Crystals of three elements compared by density, formation energy and volume per atom

This table holds density, formation energy and volume per atom for 13 crystals of three elements. The values come from PBE calculations run in VASP. PBE typically overestimates volumes slightly, so the densities it gives are slightly too low.

```
crystal	density (g/cm³)	formation energy (eV/atom)	volume per atom (Å³)
SiGeSn2 (P2/c)	4.83	0.175	29.1
ZnCu6Bi (Pmm2)	9.39	0.089	14.5
NiCu2Ir (Pmm2)	12.57	0.084	12.5
Cu5SeS4 (R3m)	4.75	-0.165	18.3
Al2Cu5Pt (R-3m)	9.04	-0.272	13.0
BaAu4P2 (R-3m)	10.90	-0.278	21.5
ZrTaAl2 (P4/mmm)	7.53	-0.299	18.0
TaNbSe5 (Imma)	5.49	-0.425	28.9
Hf2NCl (P-6m2)	11.40	-0.926	14.8
Zr3HfSe8 (Amm2)	6.20	-1.069	24.2
Hf3C2N (Immm)	12.95	-1.328	12.3
Ca3Se2S (P-6m2)	3.34	-1.985	25.7
LaCrO3 (cubic perovskite)	6.70	-2.724	11.8
```

SiGeSn2 tops the table in volume per atom with 29.1 Å³, while LaCrO3 comes last with 11.8 Å³. In most pairs, the crystal with the higher density has the smaller volume per atom. The tendency does not hold for Hf2NCl and LaCrO3. The density of Hf2NCl is higher, at 11.40 g/cm³ against 6.70 g/cm³, but its volume per atom is larger: 14.8 Å³ against 11.8 Å³. Although Hf2NCl has the larger volume per atom, it is the denser of the two, because its mean atomic mass is 102 u compared with 48 u for LaCrO3. For the 4 crystals that contain selenium, the mean volume per atom is 24.3 Å³. For all other crystals it is 16.4 Å³. The density hardly differs between SiGeSn2 and Cu5SeS4, at 4.83 g/cm³ and 4.75 g/cm³, while the volume per atom is 29.1 Å³ for SiGeSn2 and 18.3 Å³ for Cu5SeS4.